Calculations with rev-vdW-DF2 in Quantum ESPRESSO gave the density, volume per atom and minimum direct gap of the 18 crystals of three elements in this table.

| crystal | structure | density (g/cm³) | volume per atom (Å³) | minimum direct gap (eV) |
|---|---|---|---|---|
| SnPb3Br8 | P-6m2 | 5.0 | 38.136 | 2.6 |
| BiSbTe3 | P2_1/m | 7.0 | 33.880 | 0.2 |
| SnPbTe2 | Amm2 | 7.3 | 32.919 | 0.7 |
| Cd3SnBr8 | P-6m2 | 4.7 | 32.282 | 1.8 |
| As2Te2Se | R-3m | 6.0 | 26.659 | 0.3 |
| W3MoTe8 | P-6m2 | 9.0 | 25.647 | 0.9 |
| ZrHf4Se10 | P-3m1 | 7.0 | 25.173 | 1.1 |
| MoTeSe | P-3m1 | 7.3 | 22.998 | 1.2 |
| Mo3TeSe5 | Cm | 7.0 | 21.459 | 1.3 |
| PtSnS4 | C2/m | 5.8 | 21.130 | 1.2 |
| Mo4Se5S3 | Cm | 6.2 | 19.620 | 1.4 |
| W2SeS3 | Pm | 8.0 | 18.681 | 1.5 |
| WMoS4 | Cm | 6.3 | 17.954 | 1.6 |
| PdSe2O5 | C2/c | 4.9 | 14.680 | 0.9 |
| LiAsO2 | P4mm | 3.8 | 12.368 | 1.7 |
| AlBN2 | Pmma | 2.3 | 11.736 | 2.6 |
| ScBN2 | R3m | 3.5 | 9.963 | 2.6 |
| AlB5N6 | P-62m | 2.4 | 9.590 | 3.8 |

W3MoTe8 has the highest density in the table, 9.0 g/cm³. AlBN2 has the lowest density, 2.3 g/cm³. Crystals with a larger minimum direct gap mostly have a lower density. Compare W2SeS3 and As2Te2Se: W2SeS3 has the larger minimum direct gap (1.5 eV, 0.3 eV), but the higher density (8.0 g/cm³, 6.0 g/cm³). Averaged over the 3 crystals that contain boron, the density is 2.7 g/cm³, against 6.4 g/cm³ for the others.